**Volumes per atom of crystals that contain silicon**

We calculated the volumes per atom of 17 crystals that contain silicon with PBEsol in VASP. The results are collected in the table below. Unlike the other columns, the mean atomic mass is fixed by the formula and needs no calculation.

```
crystal                volume per atom (Å³)  mean atomic mass (u)
SiGeSnPb5 (P222)                     34.921                 156.9
Ni4SiGe3 (Cm)                        12.849                  60.1
ZrHfCo3NiSi4 (P2)                    13.120                  61.8
SiSn3O8 (P-4m2)                      25.378                  42.7
YAl2SiGe (P-3m1)                     19.962                  48.7
Si3Sn (P2/m)                         23.129                  50.7
BaLaSi4 (P6/mmm)                     22.691                  64.8
Ti2SiSnO8 (I-4m2)                    10.775                  30.9
CoPdSi (Pm)                          12.234                  64.5
CoMoSi (half-Heusler)                13.791                  61.0
LaYRu6Si4 (P6/mmm)                   16.046                  78.9
GaAu2Si2B (P-6m2)                    15.787                  88.4
In2CdSiO6 (P-6m2)                    12.724                  46.6
Hf2V2SiGe (P4mm)                     15.794                  93.3
Si2Ge (P6_3/mmc)                     15.861                  42.9
Ni2PtRu2Si10 (R3m)                   14.317                  53.0
Si9Sn5 (Imm2)                        24.572                  60.5
```

SiGeSnPb5 has the largest volume per atom, 34.921 Å³. Ti2SiSnO8 has the smallest, 10.775 Å³. For these crystals, the mean atomic mass and the volume per atom are not related in any obvious way. The mean volume per atom is 23.755 Å³ for the 5 crystals that contain tin and 15.431 Å³ for the crystals that do not.